For 9 crystals of space group R-3m, maximum zone-centre phonon frequency without LO shift and minimum optical phonon frequency were calculated with PBEsol in VASP 6.6.1 and are tabulated below. Mean atomic masses are taken from the formulas rather than computed.

| crystal | max. phonon at Γ, no LO shift (cm⁻¹) | mean atomic mass (u) | min. optical phonon at Γ (cm⁻¹) |
|---|---|---|---|
| InAgS2 | 257 | 71.70 | 76 |
| Bi | 98 | 208.98 | 66 |
| Hf2CN | 666 | 95.75 | 128 |
| Ca2PI | 255 | 59.51 | 71 |
| Mg2ZnCdSe4 | 305 | 67.79 | 42 |
| CaPbSe2 | 196 | 101.31 | 65 |
| KTlO2 | 415 | 68.87 | 104 |
| Cu3AgO2 | 626 | 55.08 | 81 |
| AgInTe2 | 129 | 119.47 | 60 |

The minimum optical phonon frequency is highest for Hf2CN, at 128 cm⁻¹, and lowest for Mg2ZnCdSe4, at 42 cm⁻¹. Minimum optical phonon frequency and maximum zone-centre phonon frequency without LO shift tend to increase together across the table. An exception is Bi: its minimum optical phonon frequency is higher than that of Mg2ZnCdSe4 (66 cm⁻¹ against 42 cm⁻¹), yet its maximum zone-centre phonon frequency without LO shift is lower (98 cm⁻¹ against 305 cm⁻¹).